### Crystals that contain cadmium, with calculated volume per atom, effective electron mass and effective hole mass

For 11 crystals that contain cadmium, the volume per atom, effective electron mass and effective hole mass given here were computed at the PBEsol level using SIESTA 5.4.2.

```
crystal	structure	volume per atom (Å³)	electron mass (mₑ)	hole mass (mₑ)
ZnCdC2O6	R-3	10.33	0.70	1.70
Zn3CdO4	Pm	12.76	0.09	0.31
Sr2CdSi2O7	P-42_1m	14.57	0.44	2.48
Zn3CdSe2S2	P3m1	22.06	0.13	0.32
Cd2SiSnP4	I-4	22.97	0.12	0.35
CaCd2As2	P-3m1	23.27	0.04	0.08
Zn4CdSe4S	Imm2	23.28	0.10	0.24
CdS	P6_3mc	24.91	0.12	0.31
Ga2CdSe4	I-4	25.23	0.13	0.26
In2CdSe3S	P1	27.15	0.11	0.24
Cd5Te3Se2	I-4m2	31.91	0.05	0.14
```

The volume per atom is largest for Cd5Te3Se2 and smallest for ZnCdC2O6, with values of 31.91 Å³ and 10.33 Å³ respectively. Taken as a whole, the entries with a larger effective hole mass show a smaller volume per atom in most cases. One departure concerns Ga2CdSe4 and CaCd2As2. The effective hole mass is 0.26 mₑ for Ga2CdSe4 and 0.08 mₑ for CaCd2As2, while the volume per atom is 25.23 Å³ and 23.27 Å³ respectively, so the volume per atom of Ga2CdSe4 is larger despite the larger effective hole mass. A mean volume per atom of 12.55 Å³ is found for the 3 crystals that contain oxygen, against 25.10 Å³ for all other entries.